Electron affinity, ionisation energy and band gap in a set of films with (001) faces

Below are the electron affinity, ionisation energy and band gap of 14 films with (001) faces. We calculated them with r2SCAN+rVV10, using VASP. The structures were relaxed beforehand with r2SCAN.

```
crystal	crystal structure	film	electron affinity (eV)	ionisation energy (eV)	band gap (eV)
MoO2(001)	Fd-3m	8.1 Å	4.2	4.407	0.247
Sc2AlN3(001)	I4/mmm	13.1 Å	2.7	3.199	0.505
HfMoN2O2(001)	C2/m	13.0 Å	5.8	7.320	1.473
AgCl(001)	rock salt	5.4 Å	4.2	6.024	1.839
TiO2(001)	rutile	7.4 Å	4.1	5.979	1.890
TiGeO4(001)	P2_1/c	9.8 Å	4.7	7.130	2.403
Si(001)	diamond	4.1 Å, H-capped	3.4	5.859	2.500
SiO2(001)	rutile	6.7 Å	4.0	7.177	3.185
ScNbO4(001)	P2/c	10.1 Å	3.6	7.035	3.462
CaMoO4(001)	I4_1/a	8.5 Å	4.0	7.757	3.754
MgHf2O5(001)	Cmcm	5.2 Å	1.9	5.704	3.776
MgSiO3(001)	C2/c	4.9 Å	2.0	6.023	4.022
CsReO4(001)	I4_1/amd	14.7 Å	3.2	7.691	4.501
PbF2(001)	Pnma	15.3 Å	1.7	6.571	4.830
```

The electron affinity ranges from 1.7 eV for PbF2(001) to 5.8 eV for HfMoN2O2(001). Compare the electron affinity with the band gap. In most cases the crystal whose electron affinity is larger has the smaller band gap.

SiO2(001) is an exception. Its electron affinity is larger than that of Sc2AlN3(001) (4.0 eV against 2.7 eV). Yet its band gap is larger: 3.185 eV against 0.505 eV. Likewise, compare CaMoO4(001) with Si(001). With 4.0 eV, CaMoO4(001) has the larger electron affinity, while Si(001) has 3.4 eV. Still, the band gap of CaMoO4(001) is larger: 3.754 eV, whereas Si(001) has 2.500 eV.